This table holds the substitution energy, change in volume per atom and distance to the site's neighbours for 8 point defects in crystals that contain zinc. None of it is measured: the numbers were computed with PBEsol, using the unnamed code.

```
crystal     crystal structure                      defect  substitution energy (eV)  change in volume (%)  mean distance to neighbours (Å)
ZnGeN2                 Pna2_1   B-doped, cell of 32 atoms                       0.9                 −3.68                            1.617
ZnCN2                   I-42d  Se-doped, cell of 32 atoms                       2.6                  4.71                            1.910
Zn3N2                    Ia-3  Li-doped, cell of 40 atoms                      −0.5                 −0.77                            2.128
Mg5Zn2O7                 C2/m  In-doped, cell of 42 atoms                       2.2                  3.14                            2.210
ZnAl2O4                spinel   P-doped, cell of 28 atoms                       8.3                  5.48                            2.265
Cu2ZnSnS4               I-42m  Ge-doped, cell of 32 atoms                       2.0                  2.17                            2.556
LiZn3CdPt3              P-4m2  Au-doped, cell of 32 atoms                       1.2                  1.38                            2.756
ZnHgSn2Sb4                I-4  In-doped, cell of 32 atoms                      −0.1                 −0.39                            2.814
```

The substitution energy ranges from −0.5 eV for Li-doped Zn3N2 up to 8.3 eV for P-doped ZnAl2O4. Where the change in volume per atom is larger, the substitution energy is usually higher too. An exception to watch for is Li-doped Zn3N2. Its change in volume per atom of −0.77 % is above the −3.68 % of B-doped ZnGeN2, and still its substitution energy (−0.5 eV) is lower than that of B-doped ZnGeN2 (0.9 eV).

All defects here are neutral. Their energies refer to atoms exchanged with the pure elements.